## Crystals of space group R3m that contain germanium: calculated elastic constant C33, formation energy, lattice parameter a and elastic constant C13

The table below lists elastic constant C33, formation energy, lattice parameter a and elastic constant C13 for 6 crystals of space group R3m that contain germanium. All values were calculated with PET-OMat-S+D3(BJ) in UPET 0.3.1.

```
crystal	C33 (GPa)	formation energy (eV/atom)	a (Å)	C13 (GPa)
GePbAs2	34.6	0.1503	3.997	3
GeSnAs2	30.9	0.1186	3.961	8
Si3Ge6Sn5	111.7	0.0847	4.218	23
SiGeSn2	106.3	0.0949	4.296	23
ZnGeN2	302.1	-0.1578	3.191	72
Zr2Pt2SiGe	259.1	-1.0083	4.317	112
```

As a general tendency, the elastic constant C13 is lower in crystals whose formation energy is higher. For the 3 crystals that contain tin, the formation energy averages 0.0994 eV/atom. The other crystals average −0.3386 eV/atom.